**Calculated change in volume per atom and distance to the site's neighbours of point defects in crystals that contain palladium**

For 10 point defects in crystals that contain palladium, the table gives the change in volume per atom and distance to the site's neighbours as calculated with PBEsol in GPAW.

```json
[
  {"crystal": "Pd3B", "crystal structure": "Pnma", "defect": "25% C", "change in volume (%)": 0.0, "mean distance to neighbours (Å)": 2.13},
  {"crystal": "Pd6SiGe2", "crystal structure": "P-6", "defect": "16.7% Ga", "change in volume (%)": 0.0, "mean distance to neighbours (Å)": 2.46},
  {"crystal": "Pd2Si", "crystal structure": "P-62m", "defect": "Ag-doped, cell of 27 atoms", "change in volume (%)": 0.7, "mean distance to neighbours (Å)": 2.53},
  {"crystal": "FePd", "crystal structure": "R-3m", "defect": "25% Ni", "change in volume (%)": -4.3, "mean distance to neighbours (Å)": 2.62},
  {"crystal": "Co3PdSi4", "crystal structure": "R3", "defect": "25% Ga", "change in volume (%)": 2.8, "mean distance to neighbours (Å)": 2.63},
  {"crystal": "HfAlPd", "crystal structure": "half-Heusler", "defect": "25% Ag", "change in volume (%)": 1.0, "mean distance to neighbours (Å)": 2.69},
  {"crystal": "Pd", "crystal structure": "fcc", "defect": "12.5% Ag", "change in volume (%)": 1.6, "mean distance to neighbours (Å)": 2.76},
  {"crystal": "Pd2SiGe", "crystal structure": "Pmc2_1", "defect": "25% Bi", "change in volume (%)": 5.2, "mean distance to neighbours (Å)": 2.80},
  {"crystal": "Pd3Pt3Si2Ge", "crystal structure": "Amm2", "defect": "11.1% Cd", "change in volume (%)": 1.2, "mean distance to neighbours (Å)": 2.82},
  {"crystal": "Y2NiPdBi2", "crystal structure": "R3m", "defect": "Au-doped, cell of 24 atoms", "change in volume (%)": 2.4, "mean distance to neighbours (Å)": 2.91}
]
```

The change in volume per atom and the distance to the site's neighbours mostly rise together: crystals with a larger change in volume per atom usually show a larger distance to the site's neighbours. Co3PdSi4 with 25% Ga and Pd3Pt3Si2Ge with 11.1% Cd depart from this pattern. The change in volume per atom is larger for Co3PdSi4 with 25% Ga (2.8 %) than for Pd3Pt3Si2Ge with 11.1% Cd (1.2 %), yet the distance to the site's neighbours of Co3PdSi4 with 25% Ga, at 2.63 Å, is smaller than the 2.82 Å found for Pd3Pt3Si2Ge with 11.1% Cd. The largest distance to the site's neighbours in the table belongs to Au-doped Y2NiPdBi2, the smallest distance to the site's neighbours to Pd3B with 25% C.